The following table gives calculated values for the distance to the site's neighbours and change in volume per atom of 11 point defects in crystals that contain phosphorus. All values come from PBEsol calculations performed in the unnamed code.

```
crystal    crystal structure                      defect  mean distance to neighbours (Å)  change in volume (%)
Be3P2                   Ia-3  Al-doped, cell of 40 atoms                             2.33                   1.7
CdGeP2                 I-42d  Ta-doped, cell of 32 atoms                             2.38                   0.8
MgGeP2                 I-42d                      25% Ag                             2.46                  −1.5
HfP                 P6_3/mmc   S-doped, cell of 32 atoms                             2.54                  −0.3
AlGaP2Se8                 C2                    6.25% Cl                             2.55                   1.7
MoP                  WC type  Cd-doped, cell of 36 atoms                             2.56                   1.8
GaP              zinc blende                    12.5% Bi                             2.57                   6.2
AlP                NiAs type                    2.78% Si                             2.59                   0.3
Al4Ga3P7                 R3m                    14.3% Sn                             2.64                   4.8
InP              zinc blende  Pb-doped, cell of 54 atoms                             2.66                   1.0
SrPt3P                P4/nmm   K-doped, cell of 30 atoms                             3.26                  −0.2
```

No clear relation between the distance to the site's neighbours and the change in volume per atom appears in this table.